Defect formation energy and outward shift of the neighbours of oxygen vacancies

We ran MACE-MPA-0 calculations in MACE for 15 oxygen vacancies, and the table gives their defect formation energy and outward shift of the neighbours.

```
crystal	crystal structure	defect	defect formation energy (eV)	mean outward shift of neighbours (Å)
Mg2Al3GaO8	C2/m	O vacancy (next to 2 Al, 1 Ga and 1 Mg), cell of 27 atoms	6.50	-0.059
Zr3HfO8	I-42m	O vacancy (next to 2 Zr), cell of 23 atoms	5.75	0.060
AlGaIn2O6	R3	O vacancy (site 1 of 2), cell of 39 atoms	5.03	-0.006
BaTiO3	Amm2	O vacancy (next to 1 Ti), −1.6% biaxial strain in the (001) plane, cell of 29 atoms	5.01	0.294
HfSnO4	Cmmm	O vacancy (next to 2 Hf and 1 Sn), cell of 23 atoms	4.96	-0.113
Mg2GeSnO6	R3	O vacancy (site 2 of 2), cell of 39 atoms	4.89	0.097
GaInCu2O4	P-3m1	O vacancy (next to 1 Cu and 3 Ga), cell of 31 atoms	4.43	-0.044
HfTi3O8	Cmmm	O vacancy (site 3 of 3), cell of 23 atoms	4.36	0.331
MgZn5O6	R3	O vacancy (site 4 of 4), cell of 23 atoms	4.33	-0.223
SiGe2SnO8	Pmmm	O vacancy (next to 1 Si), cell of 35 atoms	4.10	0.172
IrO2	Cmmm	O vacancy (site 1 of 2), +1% biaxial strain in the (110) plane, cell of 23 atoms	3.94	-0.107
Na2IrO3	C2/m	O vacancy (site 2 of 2), cell of 35 atoms	3.76	0.025
TiRuO4	P-42_1m	O vacancy (next to 2 Ru and 1 Ti), cell of 23 atoms	3.50	0.090
CuSnO2	Pm	O vacancy (site 1 of 6), cell of 23 atoms	2.59	0.119
Ta2O5	C2/c	O vacancy (site 3 of 3), cell of 27 atoms	1.39	0.155
```

- For the defect formation energy, the two ends of the table are the O vacancy in Ta2O5 at 1.39 eV and the O vacancy in Mg2Al3GaO8 at 6.50 eV.
- The outward shifts of the neighbours do not follow the defect formation energies in any recognisable pattern.
- The 3 crystals that contain gallium have a mean defect formation energy of 5.32 eV. The others average 4.05 eV.